**Change in volume per atom and distance to the site's neighbours computed for point defects in crystals that contain arsenic**

The table lists 18 point defects in crystals that contain arsenic with their change in volume per atom and distance to the site's neighbours. Every value comes from my PBEsol calculations in VASP.

```
crystal,crystal structure,defect,change in volume (%),mean distance to neighbours (Å)
B4AsN3,P3m1,16.7% C,11.1,1.5889
Al4As3P,Pmm2,25% Pb,9.4,2.7898
NaSrAs,P-62m,"Te-doped, cell of 27 atoms",2.6,3.1886
Al4Ga2As3P3,Pm,"Sn-doped, cell of 24 atoms",2.1,2.5805
AlGa4As5,I-4,"Sn-doped, cell of 30 atoms",1.7,2.5718
Al3As2P,P3m1,"Ge-doped, cell of 24 atoms",1.4,2.4647
Al3Ga3AsP5,P3m1,20% Si,1.4,2.4664
Na3AsSe3,R3c,"Si-doped, cell of 28 atoms",0.6,2.2928
Ga3SbAs2,Imm2,10% S,0.5,2.4794
Ga2In4As3P3,P3m1,"Si-doped, cell of 36 atoms",0.3,2.4904
Ga4SbAs2P,I-4,"Sn-doped, cell of 32 atoms",0.1,2.5927
Mg3As2,P-3m1,"Si-doped, cell of 30 atoms",0.1,2.7173
Zr2NiAs2,P6_3/mmc,8.33% Sc,-0.1,2.8030
AlInSbAs,R3m,"Cd-doped, cell of 32 atoms",-0.6,2.6935
Al2GaAs3,Immm,25% Si,-0.8,2.5720
AlGaIn2As4,P-42m,"Si-doped, cell of 32 atoms",-0.9,2.4111
In2SbAs,P-4m2,6.25% Zn,-1.7,2.5510
InAs,wurtzite,"C-doped, cell of 36 atoms",-3.3,2.2164
```

I get the largest distance to the site's neighbours for Te-doped NaSrAs (3.1886 Å) and the smallest distance to the site's neighbours for B4AsN3 with 16.7% C (1.5889 Å). Change in volume per atom and distance to the site's neighbours don't seem to be connected here in any obvious way.